Crystals of space group R3m: mean nearest-neighbour distance, elastic constant C11 and density

The following table gathers the mean nearest-neighbour distance, elastic constant C11 and density of 11 crystals of space group R3m. All values come from calculations with MACE-MPA-0, carried out in MACE.

```
crystal       mean nearest-neighbour distance (Å)  C11 (GPa)  density (g/cm³)
HfVSiC                                     2.2519     245.34             8.15
GaB6P7                                     1.9823     235.04             3.32
Zr3Hf2Pb5O15                               2.1331     227.34             8.41
Al7GaCu4                                   2.5032     162.54             4.38
Ge4SeS7                                    2.4394     104.43             4.05
Li4ZnIn2Co                                 2.6976      98.01             4.93
Cu4GeP10                                   2.2356      94.04             4.07
SrZrAg2Sn2                                 2.8634      93.87             6.73
LaLuBiSb                                   3.1447      90.77             8.24
In5Au2Sb7                                  2.8038      68.90             6.31
NaAgBrCl                                   2.8648      32.22             4.13
```

Of the crystals in the table, HfVSiC has the highest elastic constant C11, 245.34 GPa, and NaAgBrCl the lowest, 32.22 GPa. On the whole, crystals with a higher elastic constant C11 tend to have a smaller mean nearest-neighbour distance, although the trend is not without exceptions. Al7GaCu4 is one case that doesn't fit. Its elastic constant C11 of 162.54 GPa is higher than the 94.04 GPa of Cu4GeP10. Its mean nearest-neighbour distance of 2.5032 Å is larger than the 2.2356 Å of Cu4GeP10. Although the elastic constant C11 of Cu4GeP10, 94.04 GPa, is close to that of SrZrAg2Sn2, 93.87 GPa, the mean nearest-neighbour distance of the two is clearly different: 2.2356 Å against 2.8634 Å.